The mean nearest-neighbour distance and surface energy of 7 films with (010) faces were calculated with PET-OMat-S, using UPET 0.3.1, and are given in the table.

\begin{tabular}{lrrrr}
\hline
crystal & crystal structure & film & mean nearest-neighbour distance (Å) & surface energy (J/m²) \\
\hline
SiGeC(010) & Imm2 & 3.4 Å & 1.9514 & 0.8 \\
Ni2SiGe(010) & Pmc2\_1 & 5.8 Å & 2.2815 & 1.8 \\
Zn2BeTeS2(010) & Imm2 & 5.9 Å & 2.2886 & 0.4 \\
CoNiSiGe(010) & Pmn2\_1 & 10.7 Å & 2.3201 & 1.9 \\
RuAs2(010) & Pnnm & 6.2 Å & 2.4055 & 1.2 \\
FeCo2Pt(010) & C2/m & 6.4 Å & 2.4465 & 2.2 \\
WMo(010) & Imma & 4.4 Å & 2.5748 & 2.9 \\
\hline
\end{tabular}

The mean nearest-neighbour distance of WMo(010), 2.5748 Å, is the largest in the table. That of SiGeC(010), 1.9514 Å, is the smallest. Surface energy tends to be higher where mean nearest-neighbour distance is larger. Zn2BeTeS2(010) and SiGeC(010) go against this: Zn2BeTeS2(010) has the larger mean nearest-neighbour distance (2.2886 Å against 1.9514 Å) but the lower surface energy (0.4 J/m² against 0.8 J/m²). With mean nearest-neighbour distance at 2.2815 Å for Ni2SiGe(010) and 2.2886 Å for Zn2BeTeS2(010), surface energy still separates them: 1.8 J/m² and 0.4 J/m².